### Summary of surface energy and density of states near the Fermi level in films with (001) faces

r2SCAN calculations in VASP 6.6.1 give the surface energy and density of states near the Fermi level shown below for 11 films with (001) faces.

| crystal | crystal structure | film | surface energy (J/m²) | DOS within 0.2 eV of the Fermi level (states/eV per atom) |
|---|---|---|---|---|
| Y(001) | fcc | 10.0 Å | 0.997 | 2.23 |
| Ta8Au(001) | I4/mmm | 5.1 Å | 2.886 | 1.17 |
| ThSb(001) | rock salt | 12.6 Å | 0.656 | 0.74 |
| NiAs2(001) | Pnnm | 7.1 Å | 1.157 | 0.53 |
| Ba2IrO4(001) | I4/mmm | 13.2 Å | 0.488 | 0.52 |
| CoNiB2(001) | P2_1/m | 10.7 Å | 2.415 | 0.48 |
| Ni3Sn2Bi2(001) | C2/m | 15.7 Å | 0.664 | 0.47 |
| TiAl2(001) | I4_1/amd | 18.1 Å | 1.715 | 0.41 |
| NiSi(001) | Pnma | 13.8 Å | 2.041 | 0.38 |
| MnAl12(001) | Im-3 | 11.1 Å | 1.282 | 0.36 |
| CuAg(001) | C2/m | 4.3 Å | 1.187 | 0.32 |

Of all entries, Ta8Au(001) has the highest surface energy, at 2.886 J/m², and Ba2IrO4(001) the lowest, at 0.488 J/m². Across these crystals, the density of states near the Fermi level says little about the surface energy.